We take 11 point defects in crystals that contain nitrogen and compare their outward shift of the neighbours and maximum shift of a host atom, calculated with MACE-MPA-0 using MACE 0.3.16.

| crystal | crystal structure | defect | mean outward shift of neighbours (Å) | max. shift of a host atom (Å) |
|---|---|---|---|---|
| Si3Ge3N8 | P-6 | Si-on-N antisite (next to 2 Ge and 1 Si), cell of 28 atoms | 0.047 | 0.223 |
| Co3CuN | Pm-3m | Cu vacancy, cell of 34 atoms | 0.005 | 0.018 |
| TaN | WC type | Ta vacancy, cell of 35 atoms | 0.050 | 0.137 |
| TaVN2 | P-6 | Ta-on-V antisite (site 1 of 3), cell of 36 atoms | 0.058 | 0.076 |
| AlIn2N3 | P3m1 | Al-on-In antisite (site 1 of 2), cell of 24 atoms | -0.212 | 0.272 |
| TiNbCN | P4/mmm | N vacancy, cell of 31 atoms | 0.098 | 0.129 |
| ScAl2In3N6 | P3m1 | N vacancy (site 2 of 6), cell of 35 atoms | -0.094 | 0.195 |
| ZrHfN2 | P4/mmm | Zr vacancy, +1% biaxial strain in the (001) plane, cell of 31 atoms | 0.016 | 0.076 |
| InN | wurtzite | N vacancy, cell of 35 atoms | -0.124 | 0.128 |
| Zr2AlN | P6_3/mmc | Zr vacancy, cell of 31 atoms | 0.070 | 0.144 |
| In2PN | R3m | In vacancy (next to 3 N and 1 P), cell of 27 atoms | 0.330 | 0.502 |

The outward shift of the neighbours spans from the Al-on-In antisite in AlIn2N3, at -0.212 Å, to the In vacancy in In2PN, at 0.330 Å. Sorting by maximum shift of a host atom does not put the outward shift of the neighbours in any recognisable order. The mean outward shift of the neighbours is -0.079 Å for the 3 crystals that contain aluminium and 0.060 Å for all the others.